**Calculated band gaps of crystals of space group Cm that contain nitrogen**

The table below lists the band gaps of 11 crystals of space group Cm that contain nitrogen, calculated with LDA in GPAW 26.7.0. The crystal structures were relaxed beforehand with PBEsol. Note on the mean atomic mass: it follows from the composition and is not an output of the calculations.

```
crystal      band gap (eV)  mean atomic mass (u)
AlGa2N3               2.71                    35
YSc3B2N6              2.02                    27
YSc3Al2N6             1.99                    30
YSc3Ga2N6             1.99                    37
AlGaIn2N4             0.58                    48
AlGaIn3N5             0.46                    51
Al3Ga4P3N4            0.27                    36
Ga2SbN                0.00                    69
Ga2PN                 0.00                    46
Ga2AsN                0.00                    57
Al3Ga4Sb3N4           0.00                    56
```

The 3 crystals that contain yttrium have a mean band gap of 2.00 eV, compared with 0.50 eV for the rest. There is a broad tendency for a higher mean atomic mass to go with a smaller band gap. AlGaIn2N4 and Al3Ga4P3N4 go against this tendency. AlGaIn2N4 has the higher mean atomic mass (48 u against 36 u), yet its band gap is larger (0.58 eV against 0.27 eV).